**Electron affinity, minimum direct gap and ionisation energy across a set of films that contain copper**

Here we look at 13 films that contain copper. For each one, the table gives the electron affinity, minimum direct gap and ionisation energy, calculated with LDA using CP2K 2026.2. Before these calculations, the crystal structures had been relaxed with PBEsol.

```
crystal           crystal structure    film  electron affinity (eV)  minimum direct gap (eV)  ionisation energy (eV)
GaInCu2O4(11-20)              P-3m1   7.8 Å                     4.8                      0.2                   5.003
Cu2GeSe3(010)                    Cc  11.8 Å                     4.8                      0.3                   4.982
ScAlCu2O4(010)                 C2/m   6.1 Å                     2.9                      2.0                   4.895
AlInCu2O4(10-10)              P-3m1  10.6 Å                     5.0                      0.8                   5.326
InCuTe2(110)                  I-42d   6.5 Å                     4.7                      0.7                   4.982
InCuSe2(110)                  I-42d   8.2 Å                     4.5                      0.6                   5.187
InCuO2(11-20)              P6_3/mmc   6.6 Å                     4.8                      0.3                   5.100
Cu2O(111)                     Pn-3m   9.8 Å                     4.7                      0.5                   5.267
ScIn2Cu3O6(010)                C2/m  14.8 Å                     4.1                      0.6                   4.744
GaCuSeS(010)                     Cc  11.5 Å                     4.3                      1.0                   5.328
La2YCu3O6(110)                 C2/m   3.6 Å                     2.7                      1.9                   4.446
Cu2BrCl(010)                 Pmc2_1   6.6 Å                     3.9                      1.4                   5.273
CuH(11-20)                 wurtzite   7.1 Å                     4.1                      0.8                   4.860
```

There is a tendency in the table: where the minimum direct gap is larger, the electron affinity is usually smaller. It is a tendency, not a strict law, so some crystals may not follow it. AlInCu2O4(10-10) does not follow this pattern. Its minimum direct gap of 0.8 eV is larger than the 0.5 eV of Cu2O(111), yet its electron affinity, 5.0 eV, is larger than that of Cu2O(111) (4.7 eV). The minimum direct gap spans a range from 0.2 eV for GaInCu2O4(11-20) up to 2.0 eV for ScAlCu2O4(010). These are the smallest and largest values in the table.